Calculated values of band gap and electronic permittivity are given below for 7 crystals that contain phosphorus. All were obtained with r2SCAN+D3(BJ)-ATM using the unnamed plane-wave code. Structural relaxation was carried out in advance with r2SCAN.

```
crystal             band gap (eV)  electronic relative permittivity
Ba3P2O8 (R-3m)                5.9                             3.111
Ac2PH2Br (P-3m1)              2.0                             6.499
Ac4AsPH4Br2 (C2/m)            1.9                             6.628
Al2Ga3InP6 (C2)               1.9                             8.725
AlGaIn2P4 (Cm)                1.7                             8.966
Al2Ga2As3P (P-4m2)            1.6                             9.353
AlGa3InBP6 (P1)               1.5                             9.491
```

The highest electronic permittivity in the table is found for AlGa3InBP6 (9.491), the lowest for Ba3P2O8 (3.111). Where the band gap is larger, the electronic permittivity is, as a rule, lower. When the 4 crystals that contain gallium are taken separately, their mean electronic permittivity is 9.134, against 5.413 for all others.